**Table of lattice parameter c, volume per atom and formation energy for crystals of space group I-4 that contain bismuth**

Calculated values of the lattice parameter c, volume per atom and formation energy for 8 crystals of space group I-4 that contain bismuth are collected in the table. The calculations used PBE in VASP 6.6.1. Unlike the other columns, the mean atomic mass is not calculated but taken from the formula. Not all of these crystals are necessarily possible to make, and some exist only on paper. Calculations like these cannot settle that question.

| crystal | c (Å) | volume per atom (Å³) | mean atomic mass (u) | formation energy (eV/atom) |
|---|---|---|---|---|
| LuV2BiO8 | 11.411 | 12.28 | 51.15 | -2.49 |
| VBi2PO8 | 11.822 | 12.64 | 52.32 | -1.94 |
| VBi2AsO8 | 11.809 | 13.13 | 55.98 | -1.64 |
| VBi2SbO8 | 11.680 | 13.66 | 59.89 | -1.62 |
| TaOsBi2O8 | 11.598 | 13.91 | 76.43 | -1.52 |
| ZnCdBi4S8 | 8.320 | 26.85 | 90.73 | -0.39 |
| La3Cr3Bi4 | 10.433 | 28.36 | 140.86 | -0.23 |
| AgGe2BiP4 | 10.698 | 24.02 | 73.25 | 0.10 |

On the whole, the lattice parameter c is smaller where the volume per atom is larger. Against this tendency, VBi2AsO8 has a larger volume per atom than LuV2BiO8 (13.13 Å³ against 12.28 Å³) and still a larger lattice parameter c (11.809 Å against 11.411 Å). Splitting the table, the 5 crystals that contain oxygen give a mean lattice parameter c of 11.664 Å and the remaining ones 9.817 Å.